Crystals of space group P2_1/m: Poisson's ratio and longitudinal speed of sound

Below are Poisson's ratio and longitudinal speed of sound for 19 crystals of space group P2_1/m. They come from calculations with MACE-MPA-0, carried out in MACE 0.3.16.

```
crystal,Poisson's ratio,longitudinal speed of sound (km/s)
HfTiS4,0.304,4.80
Co2PdPt,0.323,4.99
Li4H3IO3,0.316,3.71
TiTaNb2Re4,0.332,5.49
Pt2SiGe,0.352,4.39
Pd2SiGe,0.324,4.78
YCdBrO2,0.340,3.73
CdPb3Te2Se2,0.308,2.81
ZrHfPdP,0.347,4.79
TiTaSi2,0.264,6.13
Na5InGe2,0.276,3.41
Na5InSe4,0.309,3.12
CoNiB2,0.301,7.48
AgMo,0.343,4.47
Re2SbS2,0.267,3.76
Ni2SiGe,0.308,5.82
BeAlGaO4,0.322,7.89
MnMoS3,0.191,3.57
Y2O3,0.382,5.91
```

Of all entries, Y2O3 shows the highest Poisson's ratio (0.382) and MnMoS3 the lowest (0.191). Across these crystals, the Poisson's ratio does not follow the longitudinal speed of sound in any obvious way.

These results say nothing about whether every one of these crystals can actually be made, and some are known only from calculations.